**Change in volume per atom and maximum gap near the Fermi level across point defects in crystals that contain selenium**

This table covers 9 point defects in crystals that contain selenium. It shows change in volume per atom and maximum gap near the Fermi level. These were computed with rVV10, using the unnamed plane-wave code.

| crystal | crystal structure | defect | change in volume (%) | max. gap near the Fermi level (eV) |
|---|---|---|---|---|
| InSe | R3m | 12.5% Au | -1.04 | 0.220 |
| SiSe2 | Ibam | Bi-doped, cell of 48 atoms | 2.15 | 1.346 |
| HfSe2 | CdI2 type | 25% Te | 3.51 | 0.707 |
| GeSe | Pnma | 6.25% Pt | -0.80 | 0.629 |
| SnPbSeS | Pmc2_1 | 12.5% Sb | -0.56 | 0.528 |
| Ge2Sb4Te7Se | Cm | Sn-doped, cell of 28 atoms | -0.24 | 0.242 |
| WMo3Te7Se | P3m1 | 4.76% Sb | -0.48 | 0.535 |
| Mo4Te3Se4S | Pm | As-doped, cell of 24 atoms | -1.90 | 0.400 |
| W4Te3Se5 | Pm | Ta-doped, cell of 24 atoms | 0.56 | 0.731 |

Crystals with a larger change in volume per atom mostly have a larger maximum gap near the Fermi level as well. The tendency does not hold for Sn-doped Ge2Sb4Te7Se and GeSe with 6.25% Pt. The change in volume per atom is -0.24 % for Sn-doped Ge2Sb4Te7Se and -0.80 % for GeSe with 6.25% Pt. The maximum gap near the Fermi level is 0.242 eV for Sn-doped Ge2Sb4Te7Se and 0.629 eV for GeSe with 6.25% Pt, so smaller for Sn-doped Ge2Sb4Te7Se. The largest change in volume per atom in the table belongs to HfSe2 with 25% Te. The smallest belongs to As-doped Mo4Te3Se4S.